# Results for crystals that contain copper: Fermi velocities

Calculated Fermi velocities (method LAK, code VASP 6.6.1) are tabulated for 10 crystals that contain copper. Before these calculations, all structures were relaxed with r2SCAN. The mean atomic mass is not a result of the calculations. It follows from the formula.

| crystal | structure | mean atomic mass (u) | mean Fermi velocity (×10⁵ m/s) |
|---|---|---|---|
| AlCuO2 | P3m1 | 31 | 1.1 |
| CuF | zinc blende | 41 | 0.9 |
| CuF | I4/mmm | 41 | 2.0 |
| CuPdO2 | R-3m | 50 | 2.9 |
| Nb2AlCu | Pmmm | 69 | 4.3 |
| CuAuO2 | R-3m | 73 | 3.4 |
| InCu2Sn | Cmmm | 90 | 11.1 |
| Cu2AuSn | Heusler | 111 | 12.1 |
| InCuAgIr | Pmmm | 120 | 7.4 |
| CuAu | P4/mmm | 130 | 12.2 |

CuAu has the highest Fermi velocity in the table (12.2 ×10⁵ m/s), and CuF (zinc blende) has the lowest Fermi velocity (0.9 ×10⁵ m/s). Where the Fermi velocity is higher, the mean atomic mass is usually higher too. AlCuO2 and CuF (zinc blende) do not follow this: AlCuO2 has the higher Fermi velocity (1.1 ×10⁵ m/s against 0.9 ×10⁵ m/s), but its mean atomic mass is lower (31 u against 41 u). Averaged over the 3 crystals that contain gold, the Fermi velocity is 9.2 ×10⁵ m/s, against 4.2 ×10⁵ m/s for the rest.